### Debye temperature and elastic constant C44 computed for crystals of three elements

The table below lists the Debye temperature and elastic constant C44 of 16 crystals of three elements, calculated with SevenNet-0 in SevenNet 0.13.0.

```
crystal,structure,elastic Debye temperature (K),C44 (GPa)
NiSnSb2,R3m,111.7,4
LuPtBi,P4_2/mmc,148.7,17
GdPtBi,P4_2/mmc,150.8,17
YPtBi,P4_2/mmc,162.4,18
ZrHf3Se8,P-4m2,180.5,9
TaNbCo2,P4/mmm,181.5,15
NaAgSn,P6_3/mmc,191.0,9
HfWN2,P-6,281.8,53
MnAl2Ir,P4/mmm,368.4,83
Hf3V2N5,R-3m,385.1,80
Fe6Ge2B,P-62m,388.0,76
RbMgF3,cubic perovskite,424.8,43
CrMoN2,P3m1,467.1,34
Ca4OF6,P4_2/nmc,470.9,35
MgCoO3,R-3,500.6,41
YScN2,P4/mmm,622.1,102
```

As a rule, though not without exception, a crystal with a higher Debye temperature also has a higher elastic constant C44. The trend does not hold for every pair. Ca4OF6 has the higher Debye temperature (470.9 K against 368.4 K), yet its elastic constant C44 is lower than that of MnAl2Ir (35 GPa against 83 GPa). A further exception is CrMoN2. Its Debye temperature is higher than that of HfWN2 (467.1 K against 281.8 K), yet its elastic constant C44 is lower (34 GPa against 53 GPa).